The table below lists the minimum direct gap and electron affinity of 15 films with (10-10) faces, as calculated with PBEsol in VASP.

| crystal | crystal structure | film | minimum direct gap (eV) | electron affinity (eV) |
|---|---|---|---|---|
| CdO(10-10) | wurtzite | 12.6 Å | 0.2 | 5.431 |
| TaSiC2(10-10) | P6_3mc | 5.5 Å | 0.3 | 4.996 |
| HgTe(10-10) | wurtzite | 15.9 Å | 0.2 | 4.663 |
| BP(10-10) | wurtzite | 11.0 Å | 1.4 | 4.538 |
| InAs(10-10) | wurtzite | 11.2 Å | 0.6 | 4.310 |
| Mg2Zn3CdO6(10-10) | P31m | 9.9 Å | 1.6 | 4.208 |
| AlGaCu2O4(10-10) | P-3m1 | 10.1 Å | 1.5 | 4.070 |
| Ga4BN5(10-10) | – | 14 Å, B at the surface | 1.9 | 4.028 |
| Al3GaIn2N6(10-10) | – | 9 Å, In at the surface | 1.2 | 4.015 |
| AlAgO2(10-10) | P6_3/mmc | 5.0 Å | 2.6 | 3.942 |
| ZrSiC2(10-10) | P6_3mc | 8.6 Å | 0.5 | 2.946 |
| BN(10-10) | – | 9 Å, B at the surface | 4.6 | 2.709 |
| SnC(10-10) | wurtzite | 6.1 Å, H-capped | 2.3 | 2.323 |
| LiBr(10-10) | wurtzite | 7.2 Å | 5.0 | 2.158 |
| SiC(10-10) | wurtzite | 5.3 Å, H-capped | 3.4 | 1.783 |

Crystals with a larger electron affinity tended to have a smaller minimum direct gap. This tendency did not hold for Mg2Zn3CdO6(10-10) and ZrSiC2(10-10). Although Mg2Zn3CdO6(10-10) had the larger electron affinity (4.208 eV against 2.946 eV), its minimum direct gap of 1.6 eV was larger than the 0.5 eV of ZrSiC2(10-10).